Values of density and mean nearest-neighbour distance in crystals of three elements

Using the unnamed code and r2SCAN+rVV10, we obtained the density and mean nearest-neighbour distance of 9 crystals of three elements, listed in the table that follows. The mean atomic mass is not produced by the calculations but is fixed by the formula.

| crystal | structure | density (g/cm³) | mean nearest-neighbour distance (Å) | mean atomic mass (u) |
|---|---|---|---|---|
| V2Mn2O7 | C2/m | 3.99 | 1.787 | 29 |
| SrSb2O6 | P-31m | 5.49 | 2.053 | 47 |
| Ge3Sn5O8 | Imm2 | 6.13 | 2.106 | 59 |
| PtWSe4 | P2/m | 8.82 | 2.527 | 116 |
| Al3NiRu2 | P4/mmm | 7.43 | 2.538 | 57 |
| Mo2Te3S | Cm | 7.01 | 2.563 | 101 |
| GaAuSb | P4/nmm | 9.26 | 2.663 | 129 |
| NbWMo2 | Cmm2 | 12.09 | 2.718 | 117 |
| LuAuSn | half-Heusler | 11.48 | 2.846 | 164 |

As a rule, though not a strict one, the density increases along with the mean nearest-neighbour distance. Mo2Te3S and PtWSe4 run against this pattern. Mo2Te3S has the larger mean nearest-neighbour distance (2.563 Å vs. 2.527 Å), and still its density, 7.01 g/cm³, is lower than the 8.82 g/cm³ found for PtWSe4. Of all the entries, LuAuSn reaches the largest mean nearest-neighbour distance (2.846 Å), while V2Mn2O7 has the smallest mean nearest-neighbour distance (1.787 Å).